Below are 13 films that contain scandium. Their band gap and surface energy were calculated using r2SCAN+rVV10 as implemented in the unnamed plane-wave code.

```json
[
  {"crystal": "Sc2GeTe3Se(010)", "crystal structure": "Imm2", "film": "14.5 Å", "band gap (eV)": 0.435, "surface energy (J/m²)": 0.460},
  {"crystal": "ScAl2GaP4(110)", "crystal structure": "P4/mmm", "film": "5.2 Å", "band gap (eV)": 0.000, "surface energy (J/m²)": 0.664},
  {"crystal": "Ba3Sc2O6(101)", "crystal structure": "I4/mmm", "film": "12.1 Å", "band gap (eV)": 2.827, "surface energy (J/m²)": 0.952},
  {"crystal": "YScInN3(110)", "crystal structure": "I4mm", "film": "4.7 Å", "band gap (eV)": 0.933, "surface energy (J/m²)": 1.210},
  {"crystal": "ScAl2InO6(010)", "crystal structure": "P2_1/c", "film": "10.3 Å", "band gap (eV)": 2.636, "surface energy (J/m²)": 1.225},
  {"crystal": "ScIn2Cu3O6(010)", "crystal structure": "C2/m", "film": "14.8 Å", "band gap (eV)": 0.814, "surface energy (J/m²)": 1.247},
  {"crystal": "MgSc(110)", "crystal structure": "CsCl type", "film": "10.1 Å", "band gap (eV)": 0.000, "surface energy (J/m²)": 1.271},
  {"crystal": "YSc2In2N5(010)", "crystal structure": "Imm2", "film": "6.9 Å", "band gap (eV)": 1.208, "surface energy (J/m²)": 1.290},
  {"crystal": "ScInN2(110)", "crystal structure": "P4/mmm", "film": "4.5 Å", "band gap (eV)": 0.269, "surface energy (J/m²)": 1.293},
  {"crystal": "ScInO3(0001)", "crystal structure": "R-3", "film": "18.9 Å", "band gap (eV)": 3.535, "surface energy (J/m²)": 1.575},
  {"crystal": "MgSc2N(10-10)", "crystal structure": "P6_3/mmc", "film": "13.9 Å", "band gap (eV)": 0.000, "surface energy (J/m²)": 1.621},
  {"crystal": "ScN(110)", "crystal structure": "zinc blende", "film": "10.3 Å", "band gap (eV)": 1.821, "surface energy (J/m²)": 1.889},
  {"crystal": "ScAlN2(010)", "crystal structure": "Pna2_1", "film": "3.4 Å", "band gap (eV)": 2.421, "surface energy (J/m²)": 1.890}
]
```

ScAlN2(010) has the highest surface energy in the table (1.890 J/m²), and Sc2GeTe3Se(010) the lowest surface energy (0.460 J/m²). Across these crystals, the surface energy shows no clear trend with the band gap. Of the crystals listed, 6 contain nitrogen. Their mean surface energy is 1.532 J/m², compared with 1.056 J/m² for the rest.